# Values of band gap and ionisation energy across films that contain oxygen

What follows are 8 films that contain oxygen with their band gap and ionisation energy. Every value comes from our own HSE06@PBE calculations in GPAW. Keep in mind that the geometries were taken from a PBEsol relaxation done beforehand.

```
crystal,crystal structure,film,band gap (eV),ionisation energy (eV)
SiO2(001),P4_12_12,10.6 Å,5.647,9.5
HfSiO4(100),Pmn2_1,4.5 Å,4.685,7.7
SrSO3(010),P2_1/m,10.5 Å,5.452,6.8
ZrO2(001),–,"8 Å, Zr at the surface",4.971,6.4
Ba2LaTaO6(010),C2/m,9.1 Å,3.593,6.2
HfO2(001),rutile,4.8 Å,4.112,6.0
Pb3Se2C3O7(010),–,"8 Å, Se at the surface",2.704,5.7
MgPbO2(100),P4/nmm,4.0 Å,2.792,5.6
```

The largest band gap belongs to SiO2(001), with 5.647 eV, and the smallest band gap to Pb3Se2C3O7(010), with 2.704 eV. The band gap and the ionisation energy mostly rise together here, with a few crystals out of step. An exception to watch for is SrSO3(010). Its band gap of 5.452 eV is above the 4.685 eV of HfSiO4(100), and still its ionisation energy (6.8 eV) is lower than that of HfSiO4(100) (7.7 eV).